GPAW calculations at the HSE06@PBE level supplied the minimum direct gaps of the 15 crystals of space group P6_3/mmc collected here. All geometries had first been relaxed with PBE, a different method from the one used here. No calculation is behind the mean atomic mass. The formula of each crystal determines it.

| crystal | minimum direct gap (eV) | mean atomic mass (u) |
|---|---|---|
| Cs2S | 3.187 | 99.3 |
| CsCdBr3 | 3.978 | 97.0 |
| YAuO2 | 3.533 | 79.5 |
| NaNbSe2 | 1.596 | 68.5 |
| CaIF | 4.803 | 62.0 |
| YAgO2 | 4.296 | 57.2 |
| Ba3SrNb2O9 | 5.249 | 55.3 |
| GaAgO2 | 3.185 | 52.4 |
| LuAlO3 | 5.745 | 50.0 |
| Na2Se | 1.890 | 41.7 |
| KCl | 5.971 | 37.3 |
| K3P | 0.873 | 37.1 |
| CaHCl | 5.053 | 25.5 |
| Na2O | 2.994 | 20.7 |
| LiO | 4.226 | 11.5 |

- In this table, minimum direct gap and mean atomic mass show no clear relation.
- Similar minimum direct gaps, 3.187 eV for Cs2S and 3.185 eV for GaAgO2, go here with clearly different mean atomic masses, 99.3 u and 52.4 u.
- At the top stands KCl, whose minimum direct gap of 5.971 eV is the largest in the table. At the other end lies K3P, at 0.873 eV.